Using WC in SIESTA 5.4.2, I worked out the volume per atom and bulk modulus for 7 crystals that contain palladium, and these calculated values make up the table below.

```
crystal             volume per atom (Å³)  bulk modulus (GPa)
PdPt3 (Cu3Au type)                  14.9                 264
PdPt (P4/mmm)                       14.8                 253
Ni3Pd (Cu3Au type)                  11.6                 230
CuPd (CsCl type)                    13.0                 171
LiPd (WC type)                      13.5                  92
LiPd (R-3m)                         13.6                  91
Cs2PdI6 (Fm-3m)                     38.2                  16
```

The volume per atom ranges from 11.6 Å³ for Ni3Pd up to 38.2 Å³ for Cs2PdI6. In this table there is no clear relationship between the bulk modulus and the volume per atom.